For 17 crystals that contain indium, I calculated the density and mean nearest-neighbour distance with PBEsol, using VASP. The values are collected below. The mean atomic mass requires no calculation beyond the formula itself.

| crystal | structure | density (g/cm³) | mean atomic mass (u) | mean nearest-neighbour distance (Å) |
|---|---|---|---|---|
| InAu2Bi3 | P4/mmm | 12.61 | 189.28 | 3.141 |
| In5AgTe8 | C2 | 5.91 | 121.63 | 2.780 |
| In2BiF | P4/nmm | 7.64 | 114.40 | 2.779 |
| AlIn6Sb7 | R3 | 5.49 | 112.02 | 2.769 |
| Ga3InTl4Se8 | P-42m | 7.14 | 110.83 | 2.657 |
| In4CuPd | P4/mmm | 8.31 | 104.87 | 2.724 |
| GaIn3Te3S | P1 | 6.53 | 103.63 | 2.852 |
| AlIn2Sb2As | F222 | 6.64 | 95.84 | 2.788 |
| Sc2In2Te3Se3 | Imm2 | 5.70 | 93.93 | 2.746 |
| In2AsP | R-3m | 6.49 | 83.88 | 2.758 |
| In4AsPN2 | I-42m | 5.99 | 74.15 | 2.310 |
| In4Br2N3Cl | Cm | 5.34 | 69.66 | 2.246 |
| Li2InAg | Heusler | 6.02 | 59.14 | 2.767 |
| Ga2InN3 | Cmc2_1 | 6.52 | 49.38 | 1.982 |
| ScInN2 | Pna2_1 | 5.27 | 46.95 | 2.107 |
| YInNi2O6 | R3 | 6.70 | 41.71 | 1.970 |
| Al3InP4 | P-43m | 3.08 | 39.96 | 2.395 |

On the whole, the mean nearest-neighbour distance follows the mean atomic mass: where the mean atomic mass is higher, the mean nearest-neighbour distance is usually larger too. Compare Ga3InTl4Se8 with Li2InAg. The mean atomic mass is 110.83 u for Ga3InTl4Se8 and 59.14 u for Li2InAg, so it is higher for Ga3InTl4Se8, yet the mean nearest-neighbour distance of Ga3InTl4Se8, 2.657 Å, is smaller than the 2.767 Å of Li2InAg.

In2BiF and GaIn3Te3S form a further exception: In2BiF has the higher mean atomic mass (114.40 u against 103.63 u), yet its mean nearest-neighbour distance of 2.779 Å is smaller than the 2.852 Å of GaIn3Te3S. The mean nearest-neighbour distance ranges from 1.970 Å for YInNi2O6 to 3.141 Å for InAu2Bi3.